The table below lists the change in volume per atom and distance to the site's neighbours I have calculated so far for 14 point defects in crystals that contain oxygen, using MACE-MPA-0+D3(BJ) in MACE.

| crystal | crystal structure | defect | change in volume (%) | mean distance to neighbours (Å) |
|---|---|---|---|---|
| GaInCu2O4 | P-3m1 | 25% Cl | 13.4 | 2.14 |
| SnO2 | P4_2/mnm | Cl-doped, cell of 24 atoms | 5.5 | 2.46 |
| HfSnO4 | P-3m1 | Cl-doped, cell of 24 atoms | 4.5 | 2.62 |
| Mg2ZnO3 | P-3m1 | In-doped, cell of 24 atoms | 4.4 | 2.19 |
| AlGaO3 | R32 | Sn-doped, cell of 40 atoms | 2.1 | 2.07 |
| Mg2ZnCdO4 | Cmmm | 6.25% F, −2% biaxial strain in the (110) plane | 1.6 | 2.29 |
| Mg3Zn2O5 | R-3m | Ga-doped, cell of 40 atoms | 1.0 | 2.06 |
| HfSi2SnO8 | Cmm2 | N-doped, cell of 24 atoms | 0.7 | 1.90 |
| ZrO2 | P4_2/nmc | Lu-doped, cell of 24 atoms | 0.6 | 2.21 |
| TiO2 | Imma | 2.78% N, +3% biaxial strain in the (100) plane | 0.2 | 1.91 |
| NaFeO2 | P4_12_12 | Mn-doped, cell of 32 atoms | 0.2 | 1.96 |
| Ta2O5 | Cmmm | 8.33% Pd | -0.2 | 1.99 |
| MgNb2O6 | P-42_1m | Ir-doped, cell of 36 atoms | -0.6 | 1.98 |
| ScAlIn2O6 | R3 | 12.5% Ge | -1.9 | 1.99 |

As far as I can see, the change in volume per atom tends to follow the distance to the site's neighbours: where the distance to the site's neighbours is larger, the change in volume per atom is usually larger too. The trend fails for ScAlIn2O6 with 12.5% Ge and N-doped HfSi2SnO8. ScAlIn2O6 with 12.5% Ge leads in distance to the site's neighbours, 1.99 Å to 1.90 Å, and yet its change in volume per atom of -1.9 % is smaller than the 0.7 % of N-doped HfSi2SnO8.